A table of elastic constant C44 and mean nearest-neighbour distance for crystals of three elements

For 11 crystals of three elements, elastic constant C44 and mean nearest-neighbour distance were computed with the unnamed code at the PBEsol level and are collected below.

| crystal | C44 (GPa) | mean nearest-neighbour distance (Å) |
|---|---|---|
| ThGa2C (R-3m) | 18.1 | 2.10 |
| In7Sb6As (R3m) | 18.7 | 2.78 |
| Zn3CdSe4 (P-43m) | 33.3 | 2.47 |
| ZnNiGe2 (P-3m1) | 43.1 | 2.41 |
| ThAsTe (P4/nmm) | 44.2 | 3.08 |
| Ti5AlSb2 (I4/mcm) | 53.1 | 2.69 |
| TiWN (P4/nmm) | 75.2 | 2.13 |
| ThRu2Si2 (I4/mmm) | 93.7 | 2.54 |
| ZrHfAl4 (F-43m) | 95.4 | 2.78 |
| AlFe2Mo (Heusler) | 122.5 | 2.50 |
| CuRuW2 (I4/mmm) | 150.3 | 2.68 |

Across the set, elastic constant C44 spans 18.1 GPa (ThGa2C) to 150.3 GPa (CuRuW2). In this set, elastic constant C44 and mean nearest-neighbour distance appear unrelated.